Calculated values of the change in volume per atom and distance to the site's neighbours are presented for 15 point defects in crystals that contain silicon. The calculations were carried out with the unnamed code at the PBEsol level.

```
crystal,crystal structure,defect,change in volume (%),mean distance to neighbours (Å)
Si2Ge3Sn,I-4m2,"25% Ga, +1% biaxial strain in the (001) plane",1.109,2.458
TiSi2O6,C2,"Ga-doped, cell of 36 atoms",-0.917,1.819
Si3C,Imm2,1.85% B,-1.298,1.696
Cu2HgSiTe4,I-42m,"In-doped, cell of 32 atoms",0.950,2.877
Pt2SiGe,Pmc2_1,"As-doped, cell of 32 atoms",0.462,2.680
AlCo2Si2,P-3m1,"Pt-doped, cell of 30 atoms",2.266,2.561
ZnGa2SiAs4,I-42m,"In-doped, cell of 40 atoms",1.135,2.593
In2Si2O7,C2/m,25% Nb,6.641,1.867
Co2SiGe,P2_1,12.5% Sb,2.773,2.675
Pt2MoSi3,Pmc2_1,"Sb-doped, cell of 24 atoms",2.721,2.710
LaRu3Si2,P6/mmm,"Ba-doped, cell of 54 atoms",0.816,3.410
TiCoSi,P-62m,"Hf-doped, cell of 27 atoms",1.329,2.834
SiC,R3m,3.12% Ge,2.514,2.155
CdSiAs2,I-42d,25% Ga,-0.902,2.519
SiGe,Cm,6.67% Bi,2.055,2.688
```

Ba-doped LaRu3Si2 shows the largest distance to the site's neighbours of the set (3.410 Å). At the other end lies Si3C with 1.85% B, with 1.696 Å. The change in volume per atom and the distance to the site's neighbours do not appear to be related in any systematic way here.